**Density and volume per atom of crystals of space group I-4m2**

Here are 12 crystals of space group I-4m2, and for each one we've got the density and volume per atom, computed with PBE using VASP.

```
crystal	density (g/cm³)	volume per atom (Å³)
ScGeSbS4	3.9	22.3
ScSnSbS4	4.1	23.9
Ga2InAs3	5.2	25.7
Ge2Sn3C	5.7	25.0
ZrHfSe4	6.0	27.1
In3SbN2	6.3	21.7
GaIn2N3	6.5	14.6
TaFeO4	6.6	12.6
Ga2InBi3	6.8	35.7
Ga3BiN2	7.0	17.6
Hg5TeSe4	7.5	32.0
PbSb	8.6	31.7
```

Of all the crystals listed, Ga2InBi3 comes out with the largest volume per atom, 35.7 Å³, while TaFeO4 has the smallest, 12.6 Å³. If you try to line up density against volume per atom here, no pattern really shows up. So the density in g/cm³ is 1.6605 times the mean atomic mass in u, divided by the volume per atom in Å³. Of the crystals listed, 3 contain nitrogen. Their volume per atom averages 18.0 Å³, against 26.2 Å³ for the remaining ones.